Calculated values, r2SCAN in GPAW: volume per atom and minimum optical phonon frequency for 15 crystals that contain hydrogen, one row per crystal.

| crystal | structure | volume per atom (Å³) | min. optical phonon at Γ (cm⁻¹) |
|---|---|---|---|
| TiH2 | fluorite | 7.1 | 1112.73 |
| AlH3 | R-3c | 8.2 | 324.10 |
| HfH2 | fluorite | 8.7 | 1064.54 |
| LiAlH4 | I4_1/a | 8.8 | 135.22 |
| NaLiSiH6 | F-43m | 9.5 | 44.74 |
| NaAlH4 | I4_1/a | 11.1 | 130.51 |
| Sr2FeH6 | Fm-3m | 11.3 | 143.24 |
| KCuH3 | I4/mcm | 11.6 | −373.03 |
| ZrH | P4_2/mmc | 13.1 | 150.33 |
| SrScGeH | P-6m2 | 21.0 | 94.63 |
| Y2H2C | I-4m2 | 21.6 | 131.69 |
| SrGaSnH | P3m1 | 22.1 | 102.86 |
| CsSrH3 | cubic perovskite | 23.0 | 68.82 |
| BaHCl | P6_3/mmc | 23.5 | 68.22 |
| KNaHI | P4mm | 31.9 | 43.63 |

KNaHI has the largest volume per atom in the table (31.9 Å³), and TiH2 has the smallest volume per atom (7.1 Å³). The volume per atom and the minimum optical phonon frequency tend to move in opposite directions in this table, although a few rows break the pattern. One exception is Y2H2C: its volume per atom is larger than that of NaLiSiH6 (21.6 Å³ against 9.5 Å³), yet its minimum optical phonon frequency is higher (131.69 cm⁻¹ against 44.74 cm⁻¹). Negative values in this phonon table are imaginary frequencies. If a structure has one, I take it that the structure is not stable as it stands here.